Calculated band gaps of crystals of space group R-3

For 12 crystals of space group R-3, we calculated the band gaps with TPSS, using VASP. The results are collected in the table below. Prior to these calculations, the structures were relaxed with PBEsol. The mean atomic mass in the table is not a result of the calculations but follows directly from the formula.

| crystal | band gap (eV) | mean atomic mass (u) |
|---|---|---|
| Sn | 0.0 | 118.7 |
| SnSiO3 | 1.9 | 39.0 |
| MgTiSe3 | 0.3 | 61.8 |
| Ti3SnO8 | 1.8 | 32.5 |
| Li2NbVO6 | 1.5 | 25.4 |
| MgTiS3 | 0.9 | 33.7 |
| BaNi2Sb2O8 | 0.5 | 48.2 |
| La2AlFeO6 | 0.0 | 45.7 |
| MgTiO3 | 3.7 | 24.0 |
| W3SnO8 | 0.0 | 66.5 |
| Ge3SnO8 | 1.3 | 38.7 |
| CaMgC2O6 | 5.4 | 18.4 |

A higher mean atomic mass is mostly accompanied by a smaller band gap in this set, though not in every case. Compared with Li2NbVO6, SnSiO3 has a higher mean atomic mass (39.0 u versus 25.4 u) but a band gap that is larger (1.9 eV versus 1.5 eV), contrary to the general tendency.